### Crystals of space group I4/mcm that contain oxygen: band gaps

Here we look at 9 crystals of space group I4/mcm that contain oxygen. Their band gaps were calculated in VASP with LAK, and the table below shows the results. All calculations start from structures that were relaxed with PBEsol in a previous step. The column with the mean atomic mass is derived from the formula and does not come from the calculations.

| crystal | mean atomic mass (u) | band gap (eV) |
|---|---|---|
| SrZrO3 | 45 | 4.44 |
| AlInO3 | 38 | 1.56 |
| RuPbO3 | 71 | 0.00 |
| ScAlO3 | 24 | 3.31 |
| YGaO3 | 41 | 4.09 |
| SrHfO3 | 63 | 4.95 |
| SrRuO3 | 47 | 0.00 |
| YAlO3 | 33 | 4.37 |
| LaAlO3 | 43 | 4.26 |

Going down the group in ScAlO3 3.31 eV, YAlO3 4.37 eV, LaAlO3 4.26 eV, the band gap follows no single direction. A plot of the band gap against the mean atomic mass would show the points scattered without a clear trend.